### Minimum direct gaps: values for crystals of space group I4/m that contain oxygen

Listed here are 6 crystals of space group I4/m that contain oxygen with their minimum direct gaps. The values were calculated with revPBE, using ABINIT. Structural relaxation had been carried out earlier with PBEsol. The mean atomic mass requires no calculation beyond the formula itself.

\begin{tabular}{lrr}
\hline
crystal & mean atomic mass (u) & minimum direct gap (eV) \\
\hline
Ca2ZrTiO6 & 31.5 & 3.00 \\
Mg2ZrTiO6 & 28.4 & 2.83 \\
ZrTiPb2O6 & 64.9 & 2.33 \\
Sr2ZrTiO6 & 41.0 & 2.84 \\
Sr2HfTiO6 & 49.8 & 2.88 \\
Sr2TiSnO6 & 43.8 & 3.14 \\
\hline
\end{tabular}

No consistent connection between the mean atomic mass and the minimum direct gap can be seen among these crystals. For Mg2ZrTiO6 2.83 eV, Ca2ZrTiO6 3.00 eV, Sr2ZrTiO6 2.84 eV, where one element moves down its group, the minimum direct gap shows no consistent trend.

It should be borne in mind that calculations of this sort cannot establish whether all of these crystals can be made. Some exist only on paper.